Young's modulus, elastic constant C44, maximum zone-centre phonon frequency without LO shift and Debye temperature for a set of crystals of three elements

The table lists Young's modulus, elastic constant C44, maximum zone-centre phonon frequency without LO shift and Debye temperature for 18 crystals of three elements. All values were calculated with SevenNet-l3i5 in SevenNet 0.13.0.

```
crystal           Young's modulus (GPa)  C44 (GPa)  max. phonon at Γ, no LO shift (cm⁻¹)  elastic Debye temperature (K)
Zn5HgTe6 (P3m1)                   46.14       15.1                                   174                          184.4
MnCrSe2 (P4/mmm)                  63.16       19.9                                   175                          259.0
Pd3Bi2Te2 (R-3m)                  62.84       24.1                                   219                          177.0
ZnAlW2 (P4/mmm)                  119.88      119.6                                   284                          251.0
TiSn3S8 (R-3m)                    51.49       18.8                                   299                          264.0
Al2NiRu (P4/mmm)                 114.75       32.2                                   318                          352.4
Co2Ni2Pd (R-3m)                  212.55       69.5                                   322                          424.4
NaTaP2 (R-3m)                     74.48       42.1                                   332                          275.9
InFe6Si (R-3m)                    89.26       24.7                                   384                          290.6
Na2PbO2 (I4/mmm)                  45.82       11.1                                   438                          231.6
Be2Cd3Te5 (R3m)                   38.71       13.1                                   445                          175.5
HgPbO3 (R32)                      59.24       21.4                                   500                          198.2
GeSnN2 (R-3m)                    158.30       48.1                                   547                          408.9
TaVO4 (I-4m2)                    125.08       35.4                                   549                          384.3
V2SnC (P6_3/mmc)                 129.05       44.6                                   554                          363.4
NbAlO4 (I-4m2)                   155.63       48.6                                   646                          538.6
AlInO3 (R3c)                     233.11       83.1                                   669                          592.5
Si4SnC5 (P3m1)                   277.91       95.0                                   880                          752.5
```

The maximum zone-centre phonon frequency without LO shift ranges from 174 cm⁻¹ for Zn5HgTe6 to 880 cm⁻¹ for Si4SnC5. Sorting by the Debye temperature roughly sorts the crystals by the maximum zone-centre phonon frequency without LO shift as well, in the same direction. One exception involves MnCrSe2 and Be2Cd3Te5. Of the two, MnCrSe2 has the higher Debye temperature, 259.0 K to 175.5 K. Its maximum zone-centre phonon frequency without LO shift, at 175 cm⁻¹, is lower than the 445 cm⁻¹ of Be2Cd3Te5. For the 5 crystals that contain oxygen, the mean maximum zone-centre phonon frequency without LO shift is 560 cm⁻¹. For the rest it is 379 cm⁻¹.